## Table of mean nearest-neighbour distance and formation energy for crystals that contain germanium

The table lists mean nearest-neighbour distance and formation energy for 13 crystals that contain germanium. I calculated every value with PET-OMat-S, running UPET.

```
crystal            mean nearest-neighbour distance (Å)  formation energy (eV/atom)
GeSn (P3m1)                                      2.654                      0.0780
ZrTiGe (P4/nmm)                                  2.649                     −0.4460
HfSiGe2 (P3m1)                                   2.480                      0.3146
Mn3Fe3Ge2 (Pmmn)                                 2.458                     −0.1136
SiGe3 (P3m1)                                     2.448                      0.0230
CoCuGe2 (Pmn2_1)                                 2.380                     −0.0485
Si3Ge (R3m)                                      2.379                      0.0163
Si6Ge7Sn2C (P3m1)                                2.366                      0.2427
Ni5Ir3Si6Ge2 (Pm)                                2.349                     −0.4820
Co3PdSi3Ge (Pm)                                  2.319                     −0.4372
GeSnC2 (P3m1)                                    1.984                      0.7752
Ge5SnN8 (R-3m)                                   1.964                      0.0815
MgGeN2 (P3m1)                                    1.893                     −0.4270
```

The formation energy and the mean nearest-neighbour distance don't seem to be related in any clear way here. The 4 crystals that contain tin have a mean formation energy of 0.2944 eV/atom, and the others one of −0.1778 eV/atom.